Table of band gap and effective electron mass: crystals of 5 elements

The table lists band gap and effective electron mass for 6 crystals of 5 elements, calculated with revPBE in SIESTA. Before these calculations, each structure was relaxed with PBE. The mean atomic mass is derived from the formula alone.

```
crystal,structure,band gap (eV),electron mass (mₑ),mean atomic mass (u)
YSc4AlInN7,Imm2,0.69,0.314,36
CaTiSnPbO6,I-4,2.43,0.581,51
BaCaTiSnO6,I-4,2.63,0.634,44
SrCaTiSnO6,I-4,2.80,0.637,39
SrYTaZnO6,F-43m,2.72,0.818,52
NaLiTaNbO6,R3,3.19,1.387,40
```

As effective electron mass rises, band gap mostly rises too. Compare SrYTaZnO6 with SrCaTiSnO6. With 0.818 mₑ, SrYTaZnO6 has the larger effective electron mass (against 0.637 mₑ), yet its band gap of 2.72 eV is smaller than the 2.80 eV of SrCaTiSnO6. Effective electron mass ranges from 0.314 mₑ for YSc4AlInN7 to 1.387 mₑ for NaLiTaNbO6.

Not all of these crystals are necessarily makeable, which these calculations cannot show. Some exist only on paper.